Crystals that contain tin compared by volume per atom, minimum direct gap and density

The table lists the volume per atom, minimum direct gap and density of 15 crystals that contain tin. All values were calculated with LDA in ABINIT.

| crystal | structure | volume per atom (Å³) | minimum direct gap (eV) | density (g/cm³) |
|---|---|---|---|---|
| Si3SnO8 | Cmmm | 8.61 | 3.73 | 5.32 |
| Si2GeSnO8 | Cmmm | 9.00 | 2.89 | 5.77 |
| CaSnO3 | R3m | 12.89 | 2.70 | 5.33 |
| Li8SnO6 | P6_3cm | 9.34 | 2.54 | 3.20 |
| CaSnO3 | P4mm | 12.91 | 2.47 | 5.32 |
| CaSnO3 | Amm2 | 12.91 | 2.42 | 5.32 |
| ZrSnO4 | Cmmm | 12.21 | 2.23 | 6.21 |
| ZrSnO3 | cubic perovskite | 13.75 | 1.72 | 6.23 |
| SnS2 | CdI2 type | 21.71 | 1.53 | 4.66 |
| BaSnO3 | cubic perovskite | 13.68 | 1.50 | 7.38 |
| GeSnO4 | Cmmm | 10.49 | 1.24 | 6.74 |
| SnS2 | P6_3mc | 21.76 | 1.23 | 4.65 |
| SnS2 | Fd-3m | 22.44 | 1.02 | 4.51 |
| MgSnAs2 | I-42d | 26.76 | 0.50 | 4.54 |
| SiSn | R-3m | 26.19 | 0.45 | 4.65 |

The minimum direct gap largely runs against the volume per atom. Crystals with a larger volume per atom mostly show a smaller minimum direct gap. An exception is CaSnO3 (P4mm). Its volume per atom of 12.91 Å³ is larger than the 10.49 Å³ of GeSnO4. Its minimum direct gap of 2.47 eV is larger than the 1.24 eV of GeSnO4. For minimum direct gap, Si3SnO8 stands at the top with 3.73 eV. SiSn stands at the bottom with 0.45 eV.